The table below lists the mean nearest-neighbour distance and surface energy of 10 films that contain arsenic, which I calculated with PET-MAD-S 1.6 in UPET.

| crystal | crystal structure | film | mean nearest-neighbour distance (Å) | surface energy (J/m²) |
|---|---|---|---|---|
| Al4SbAs2P(11-20) | P3m1 | 8.2 Å | 2.42 | 0.653 |
| Ga5SbAs2P2(010) | Cm | 4.0 Å | 2.36 | 0.560 |
| Ga2InAs3(11-20) | P3m1 | 4.1 Å | 2.44 | 0.493 |
| GaIn2SbAs2(010) | Imm2 | 12.9 Å | 2.56 | 0.587 |
| PtSbAs(001) | P2_13 | 9.3 Å | 2.52 | 1.004 |
| GeAs(100) | I4mm | 5.6 Å | 2.47 | 0.630 |
| In2SbAs(11-20) | R3m | 4.4 Å | 2.65 | 0.423 |
| InAs(110) | zinc blende | 13.1 Å | 2.62 | 0.569 |
| BeSnAs2(110) | I-42d | 7.9 Å | 2.33 | 0.843 |
| NbAs2(100) | C2/m | 4.1 Å | 2.54 | 1.102 |

NbAs2(100) had the highest surface energy in the table (1.102 J/m²), and In2SbAs(11-20) had the lowest surface energy (0.423 J/m²). There was no clear trend between the surface energy and the mean nearest-neighbour distance in this set.